### Substitution energy and change in volume per atom of aluminium-doped crystals that contain tin

The substitution energy and change in volume per atom of 13 aluminium-doped crystals that contain tin, calculated at the MACE-MPA-0 level with MACE 0.3.16, are listed in the table.

```
crystal,crystal structure,defect,substitution energy (eV),change in volume (%)
Si6SnC,R3m,"Al-doped, cell of 32 atoms",-0.7,5.489
SnGeSiC,P6_3mc,"Al-doped, cell of 32 atoms",0.7,0.360
HfGe2SnO8,I-4,"Al-doped, cell of 48 atoms",-2.2,-0.266
SiGe2Sn,R3m,"Al-doped, +3% biaxial strain in the (0001) plane, cell of 28 atoms",0.1,-0.408
GeSn,wurtzite,"Al-doped, cell of 36 atoms",0.1,-0.533
Si5SnC6,Cm,"Al-doped, cell of 48 atoms",-2.3,-1.241
NaSn5,P-42_1m,"Al-doped, cell of 24 atoms",0.5,-1.248
SiGe3Sn2,P3m1,"Al-doped, cell of 36 atoms",-0.1,-1.250
SnSe2,I4_1/amd,"Al-doped, cell of 24 atoms",-0.7,-1.396
ScAgSn,P-62m,"Al-doped, cell of 27 atoms",0.1,-1.442
ZnCdSn2O6,R3,"Al-doped, cell of 40 atoms",-3.0,-1.649
AgSn2,fluorite,"Al-doped, cell of 24 atoms",0.2,-1.739
Ni3Sn,P6_3/mmc,"Al-doped, cell of 24 atoms",-0.8,-1.937
```

Within this table, the change in volume per atom shows no systematic dependence on the substitution energy. With 5.489 %, the change in volume per atom of Al-doped Si6SnC is the largest in the set. The smallest change in volume per atom, -1.937 %, is calculated for Al-doped Ni3Sn. The mean change in volume per atom is 1.536 % for the 3 members that contain carbon and -1.187 % for the remainder of the set. Neutral defects are considered, with energies referenced to the pure elements as the source and sink of atoms.